Using UPET with PET-OMAD-S, the Debye temperature and elastic constant C11 were computed for 12 crystals of three elements. The table below summarises the results.

| crystal | elastic Debye temperature (K) | C11 (GPa) |
|---|---|---|
| NbVN2 (P-6m2) | 824 | 554.0 |
| LaHfN2 (R-3m) | 417 | 282.7 |
| LiMgN (half-Heusler) | 873 | 267.9 |
| CaTiO3 (R-3) | 589 | 264.9 |
| B3Sb2As (P3m1) | 475 | 222.0 |
| LaScP (I4/mmm) | 325 | 168.6 |
| LuPd2Sn (Heusler) | 210 | 142.8 |
| LiZnAs (half-Heusler) | 376 | 103.3 |
| RbScS2 (R-3m) | 351 | 93.3 |
| CaAuBi (half-Heusler) | 194 | 86.2 |
| MgHg2S3 (I-4m2) | 187 | 85.0 |
| Sn2TeS (R-3m) | 221 | 81.8 |

A higher Debye temperature was usually found in the crystals whose elastic constant C11 was higher. This tendency did not hold for LaHfN2 and CaTiO3. Although LaHfN2 had the higher elastic constant C11 (282.7 GPa against 264.9 GPa), its Debye temperature of 417 K was lower than the 589 K of CaTiO3. For LiMgN and CaTiO3, the elastic constant C11 was close (267.9 GPa and 264.9 GPa), whereas the Debye temperature was not: 873 K for LiMgN and 589 K for CaTiO3.